The table lists the defect formation energy, maximum shift of a host atom, outward shift of the neighbours and density of states near the Fermi level of 9 point defects in crystals that contain tungsten, calculated with PBEsol in GPAW 26.7.0.

| crystal | crystal structure | defect | defect formation energy (eV) | max. shift of a host atom (Å) | mean outward shift of neighbours (Å) | DOS within 0.4 eV of the Fermi level (states/eV per atom) |
|---|---|---|---|---|---|---|
| WMo7 | Im-3m | Mo-on-W antisite, cell of 32 atoms | 0.0 | 0.00 | 0.00 | 0.7 |
| ReW3 | Pm-3n | Re-on-W antisite, cell of 32 atoms | 0.2 | 0.01 | 0.00 | 0.7 |
| TaWMo | I4mm | Mo-on-Ta antisite, cell of 27 atoms | 0.4 | 0.02 | −0.02 | 0.4 |
| W2Mo3 | C2/m | Mo vacancy (site 2 of 2), cell of 24 atoms | 3.2 | 0.02 | −0.02 | 0.6 |
| Nb2W3 | I4/mmm | W vacancy (next to 4 Nb and 4 W), cell of 24 atoms | 3.8 | 0.07 | −0.05 | 0.7 |
| WMoB4 | P-3m1 | Mo vacancy, cell of 47 atoms | 3.3 | 0.08 | −0.04 | 0.3 |
| WGe2 | I4/mmm | W-on-Ge antisite, cell of 27 atoms | 2.4 | 0.08 | −0.02 | 0.3 |
| W7Mo | P-4m2 | Mo vacancy, cell of 31 atoms | 3.9 | 0.11 | −0.03 | 0.5 |
| Ta2W2Si5Ge3 | Pm | Ta vacancy (next to 3 Ge and 7 Si), cell of 23 atoms | 3.5 | 0.19 | −0.07 | 0.3 |

The defect formation energy tended to be lower where the outward shift of the neighbours was larger, with some exceptions. The trend was broken by the Mo vacancy in W7Mo and the Ta vacancy in Ta2W2Si5Ge3: although the outward shift of the neighbours was larger for the Mo vacancy in W7Mo (−0.03 Å) than for the Ta vacancy in Ta2W2Si5Ge3 (−0.07 Å), the defect formation energy of the Mo vacancy in W7Mo was higher, at 3.9 eV against 3.5 eV.